Volume per atom and density of 12 crystals that contain silicon, from PBE+D3 calculations in SIESTA 5.4.2. Unlike the other columns, mean atomic mass follows directly from the formula.

| crystal | structure | volume per atom (Å³) | mean atomic mass (u) | density (g/cm³) |
|---|---|---|---|---|
| SiSe2 | Ibam | 27.884 | 62.0 | 3.7 |
| SiGe5Sn2 | Aem2 | 26.488 | 78.6 | 4.9 |
| SiGe5Sn2 | I-4 | 26.425 | 78.6 | 4.9 |
| Si2As2O | Cmc2_1 | 20.052 | 44.4 | 3.7 |
| Mg3SiSn2N6 | P31m | 13.218 | 35.2 | 4.4 |
| Zn2SiSnN4 | Pc | 12.144 | 41.7 | 5.7 |
| SiSnPb2O6 | R-3 | 12.116 | 65.7 | 9.0 |
| Li2CdSiO4 | C222_1 | 11.879 | 27.3 | 3.8 |
| SnSiO4 | Cmmm | 10.312 | 35.1 | 5.7 |
| Si2GeSnO8 | Pmmm | 9.657 | 31.3 | 5.4 |
| MgZnSi2O6 | R3 | 9.130 | 24.2 | 4.4 |
| SiO2 | I4_1/amd | 8.797 | 20.0 | 3.8 |

Of all entries, SiSe2 has the largest volume per atom and SiO2 the smallest volume per atom, with 27.884 Å³ and 8.797 Å³. Where mean atomic mass is higher, volume per atom is mostly larger as well. An exception is SiGe5Sn2 (I-4): its mean atomic mass is higher than that of SiSe2 (78.6 u against 62.0 u), yet its volume per atom is smaller (26.425 Å³ against 27.884 Å³). Mean volume per atom: 11.706 Å³ for the 7 crystals that contain oxygen, 21.232 Å³ for the rest.